This table records the elastic constant C12 and elastic constant C44 calculated for 11 crystals of space group I4mm. MACE 0.3.16 was used with MACE-MPA-0 throughout.

| crystal | C12 (GPa) | C44 (GPa) |
|---|---|---|
| ZrTi3NbN5 | 239.5 | 91 |
| Ni4SiGe3 | 72.1 | 57 |
| LaSmCuO4 | 127.4 | 36 |
| BaSr2CaSb2O | 21.8 | 18 |
| Li2TlCuO2 | 42.8 | 2 |
| ZrTi3VN5 | 196.6 | 102 |
| HfTi2CN2 | 178.4 | 163 |
| BaSrIrO4 | 83.4 | 42 |
| InCu2Au2Bi | 57.3 | 18 |
| CoCuPt | 86.4 | 104 |
| ZrTi3TaN5 | 240.0 | 90 |

- The elastic constant C12 tended to follow the elastic constant C44. Crystals whose elastic constant C44 was higher generally showed a higher elastic constant C12.
- HfTi2CN2 and ZrTi3TaN5 went against this. With an elastic constant C44 of 163 GPa, HfTi2CN2 exceeded ZrTi3TaN5, at 90 GPa, yet the elastic constant C12 of HfTi2CN2 was 178.4 GPa and thus lower than the 240.0 GPa of ZrTi3TaN5.
- Of the crystals in the table, ZrTi3TaN5 had the highest elastic constant C12, at 240.0 GPa, and BaSr2CaSb2O the lowest, at 21.8 GPa.
- For ZrTi3VN5 the elastic constant C44 was 102 GPa and the elastic constant C12 196.6 GPa. For CoCuPt the elastic constant C44 was almost the same, 104 GPa, while the elastic constant C12 was clearly different, 86.4 GPa.

These calculations did not establish that all of the crystals can be made. Some of them have been described only on paper.